The table below lists the Poisson's ratio, longitudinal speed of sound and Debye temperature of 8 crystals with the cubic Laves structure, as they were calculated with PET-OMat-S in UPET 0.3.1.

| crystal | Poisson's ratio | longitudinal speed of sound (km/s) | elastic Debye temperature (K) |
|---|---|---|---|
| ScAl2 | 0.1779 | 7.81 | 609.44 |
| ZrAl2 | 0.1948 | 7.01 | 543.48 |
| YAl2 | 0.1786 | 6.36 | 477.96 |
| LaAl2 | 0.1974 | 5.16 | 368.16 |
| ScIr2 | 0.3006 | 4.91 | 339.41 |
| CaIr2 | 0.3343 | 4.38 | 277.98 |
| NaPt2 | 0.2989 | 3.92 | 265.83 |
| SrPd2 | 0.3270 | 3.85 | 237.05 |

Crystals with a higher Poisson's ratio tended to have a lower Debye temperature. One exception was ZrAl2: its Poisson's ratio was higher than that of YAl2 (0.1948 against 0.1786), yet its Debye temperature, 543.48 K, was higher than the 477.96 K of YAl2. With a Poisson's ratio of 0.1948 for ZrAl2 and 0.1974 for LaAl2, the two were almost equal in this respect, yet their Debye temperature differed clearly, at 543.48 K against 368.16 K.